## Degree of spin polarisation near the Fermi level, density of states near the Fermi level and maximum atomic spin moment of crystals that contain manganese

VASP calculations with HLE17 gave the degree of spin polarisation near the Fermi level, density of states near the Fermi level and maximum atomic spin moment of the 6 crystals that contain manganese in the table. All crystal structures had been relaxed with PBEsol before these calculations. The mean atomic mass is given by the formula rather than calculated.

```
crystal             degree of spin polarisation (%)  mean atomic mass (u)  DOS within 0.2 eV of the Fermi level (states/eV per atom)  max. spin moment of an atom (μB)
Mn3Ga4 (Immm)                                 34.68                    63                                                        0.5                               3.8
Mn4Co2SiPb (P-4m2)                            50.02                    72                                                        0.7                               3.8
Mn3B4 (Immm)                                   5.21                    30                                                        0.3                               2.8
Mn4Al5Co (P4/mmm)                             44.55                    41                                                        0.6                               3.3
Mn4Al5Ni (P4/mmm)                             38.29                    41                                                        0.6                               3.3
Mn4Co2SiGe (P-4m2)                            59.77                    55                                                        0.8                               3.5
```

In this table, a higher density of states near the Fermi level usually comes with a higher degree of spin polarisation near the Fermi level. The density of states near the Fermi level ranges from 0.3 states/eV per atom for Mn3B4 to 0.8 states/eV per atom for Mn4Co2SiGe.